I calculated the band gaps of 15 crystals that contain aluminium with PBEsol+D3(BJ). The program used was SIESTA. The results are collected in the table. Before these calculations, all structures were relaxed with PBEsol. The calculations did not produce the mean atomic mass. It was worked out from the formula.

| crystal | structure | mean atomic mass (u) | band gap (eV) |
|---|---|---|---|
| AlInB6N8 | Cm | 19.9 | 1.9 |
| Al2O3 | C2/m | 20.4 | 4.4 |
| Mg2Al3InO8 | Cm | 26.6 | 2.9 |
| Al2GaN3 | Cmc2_1 | 27.6 | 3.4 |
| K4AlCuF8 | C2/m | 28.5 | 1.2 |
| Al2GaInO6 | R3 | 33.5 | 3.1 |
| Al2GaInO6 | Cm | 33.5 | 2.1 |
| Al3AsP2 | Cm | 36.3 | 1.6 |
| AlGaIn2N4 | P1 | 47.8 | 0.7 |
| Al2SbP | Ima2 | 51.7 | 0.2 |
| Al2GaAs3 | Cc | 58.1 | 1.4 |
| AlIn4P5 | Cm | 64.1 | 1.2 |
| Al3Ga2InAs6 | P1 | 65.4 | 1.1 |
| Al2GaIn2As5 | R3m | 72.8 | 0.3 |
| Al2GaSb3 | Cc | 81.5 | 1.0 |

The band gap ranges from 0.2 eV for Al2SbP to 4.4 eV for Al2O3. Crystals with a higher mean atomic mass tend to have a smaller band gap. This is a general trend and not a strict rule. Comparing Al2GaN3 and AlInB6N8 shows an exception. The mean atomic mass is higher for Al2GaN3 (27.6 u) than for AlInB6N8 (19.9 u). The band gap, however, is larger for Al2GaN3 (3.4 eV) than for AlInB6N8 (1.9 eV). AlIn4P5 and AlGaIn2N4 also do not follow the tendency. Of the two, AlIn4P5 has the higher mean atomic mass, 64.1 u compared with 47.8 u. Its band gap, however, is larger. It is 1.2 eV for AlIn4P5 and 0.7 eV for AlGaIn2N4. The mean band gap differs between two groups. It is 3.1 eV for the 4 crystals that contain oxygen. It is 1.3 eV for the others.